### Crystals that contain tantalum: mean nearest-neighbour distances

The values in the table are not measured but calculated: mean nearest-neighbour distances for 8 crystals that contain tantalum, obtained with MACE-MPA-0 in MACE 0.3.16. Keep in mind that the mean atomic mass needs no calculation of this kind, since the formula alone fixes it.

```
crystal	structure	mean atomic mass (u)	mean nearest-neighbour distance (Å)
TaV	R-3m	115.95	2.7400
TaNbSe5	C2/m	95.53	2.4968
Ta3SiGe4	P-43m	107.68	2.4451
TaVC2	P2/m	63.98	2.1083
TaMoO4	P2_1/c	56.82	2.0256
Hf2TaGeO8	Pmm2	61.55	2.0003
Ta2O5	Cmmm	63.13	1.9530
LuTaSi2O8	I-4m2	45.01	1.7263
```

The largest mean nearest-neighbour distance in the table is that of TaV, at 2.7400 Å. At the other end stands LuTaSi2O8, with 1.7263 Å. On the whole, a larger mean nearest-neighbour distance goes with a higher mean atomic mass in this table. Not every pair follows this. Although TaMoO4 has a larger mean nearest-neighbour distance than Ta2O5 (2.0256 Å against 1.9530 Å), its mean atomic mass is lower (56.82 u against 63.13 u).